## The formation energy and density of states near the Fermi level of crystals that contain tungsten

For 9 crystals that contain tungsten, the table gives the formation energy and density of states near the Fermi level as calculated with r2SCAN in VASP.

```
crystal,structure,formation energy (eV/atom),DOS within 0.2 eV of the Fermi level (states/eV per atom)
ZrTiW2C4,C2/m,-0.5295,0.30
TaW2MoP4,Amm2,-0.6377,0.36
CuPt2W,P4/mmm,-0.2685,0.43
Nb2W3,Fmmm,-0.0502,0.51
W2MoN3,P-6m2,-0.2736,0.54
Nb4WSi5,R-3m,-0.0670,0.59
TaRu3W4,P4/mmm,0.0910,0.86
Nb5W2,I4/mmm,-0.0220,0.93
Ti2AlW,P4_2/mmc,-0.1537,1.38
```

The formation energy ranges from -0.6377 eV/atom for TaW2MoP4 to 0.0910 eV/atom for TaRu3W4. On the whole, the density of states near the Fermi level rises with the formation energy, though not in every case. The tendency does not hold for Nb2W3 and Ti2AlW: the formation energy of Nb2W3 is higher (-0.0502 eV/atom against -0.1537 eV/atom), but its density of states near the Fermi level, 0.51 states/eV per atom, is lower than that of Ti2AlW, 1.38 states/eV per atom. The 3 crystals that contain niobium have a mean formation energy of -0.0464 eV/atom, the others one of -0.2953 eV/atom.